Calculated band gaps of 19 crystals of space group I-4. Method PBEsol, program CP2K. Structures were relaxed beforehand with r2SCAN. Unlike the other columns, mean atomic mass follows directly from the formula.

<table>
<tr><th>crystal</th><th>mean atomic mass (u)</th><th>band gap (eV)</th></tr>
<tr><td>Hf2SiGeO8</td><td>48.81</td><td>4.5</td></tr>
<tr><td>Zr2SiGeO8</td><td>34.26</td><td>4.1</td></tr>
<tr><td>NaLaHfSnO6</td><td>55.51</td><td>4.0</td></tr>
<tr><td>BaCaZrHfO6</td><td>54.31</td><td>3.9</td></tr>
<tr><td>BaMgZrHfO6</td><td>52.73</td><td>3.8</td></tr>
<tr><td>KLaZrSnO6</td><td>48.39</td><td>3.7</td></tr>
<tr><td>SnSiO4</td><td>35.13</td><td>3.5</td></tr>
<tr><td>ZrHf2TiO8</td><td>52.01</td><td>3.4</td></tr>
<tr><td>BaZrHfPbO6</td><td>71.02</td><td>3.3</td></tr>
<tr><td>ZrHfTi2O8</td><td>41.12</td><td>3.2</td></tr>
<tr><td>Hf2NbGaO8</td><td>53.97</td><td>3.0</td></tr>
<tr><td>Hf2NbAlO8</td><td>50.41</td><td>3.0</td></tr>
<tr><td>HfTiGe2O8</td><td>41.63</td><td>2.6</td></tr>
<tr><td>Ti2SiGeO8</td><td>27.04</td><td>2.6</td></tr>
<tr><td>HfGe2SnO8</td><td>47.54</td><td>2.4</td></tr>
<tr><td>Na2SrSiS4</td><td>36.24</td><td>2.3</td></tr>
<tr><td>SiGeSn2O8</td><td>38.84</td><td>1.6</td></tr>
<tr><td>Ga2HgSe4</td><td>93.70</td><td>0.9</td></tr>
<tr><td>Cu2ZnSnSe4</td><td>78.38</td><td>0.0</td></tr>
</table>

Between mean atomic mass and band gap there is no clear trend in these data. Mean band gap: 3.3 eV for the 16 crystals that contain oxygen, 1.1 eV for the rest. Measured band gaps are usually larger than those calculated with PBEsol.